**Computed band gap, electron affinity and ionisation energy of films with (110) faces**

The band gap, electron affinity and ionisation energy in the following table were computed in VASP with HSE06, for 11 films with (110) faces. I should mention that the geometries were relaxed with PBEsol before these calculations were done.

| crystal | crystal structure | film | band gap (eV) | electron affinity (eV) | ionisation energy (eV) |
|---|---|---|---|---|---|
| TiSnS4(110) | Imma | 10.0 Å | 1.7 | 5.1 | 6.8 |
| HgSe(110) | zinc blende | 10.9 Å | 1.0 | 4.7 | 5.7 |
| InN(110) | zinc blende | 5.3 Å | 1.4 | 4.4 | 5.8 |
| GaAs(110) | zinc blende | 22.0 Å | 1.5 | 3.8 | 5.3 |
| PbCl2(110) | fluorite | 12.2 Å | 4.3 | 3.0 | 7.2 |
| CaTe(110) | rock salt | 15.6 Å | 2.1 | 2.6 | 4.7 |
| Lu2Si2O7(110) | C2/m | 15.9 Å | 5.8 | 2.0 | 7.8 |
| NaBr(110) | rock salt | 6.3 Å | 4.6 | 2.0 | 6.6 |
| BaS(110) | rock salt | 20.2 Å | 2.5 | 1.9 | 4.4 |
| CaH2(110) | fluorite | 11.4 Å | 1.7 | 1.7 | 3.4 |
| K2NaF3(110) | – | 11 Å, Na at the surface | 6.5 | 1.3 | 7.8 |

As a rule, a larger band gap goes with a smaller electron affinity in this table, with some exceptions. PbCl2(110) and CaH2(110) go against this. The band gap of PbCl2(110) is larger (4.3 eV against 1.7 eV), but its electron affinity is larger than that of CaH2(110) (3.0 eV against 1.7 eV). The band gap ranges from 1.0 eV for HgSe(110) to 6.5 eV for K2NaF3(110).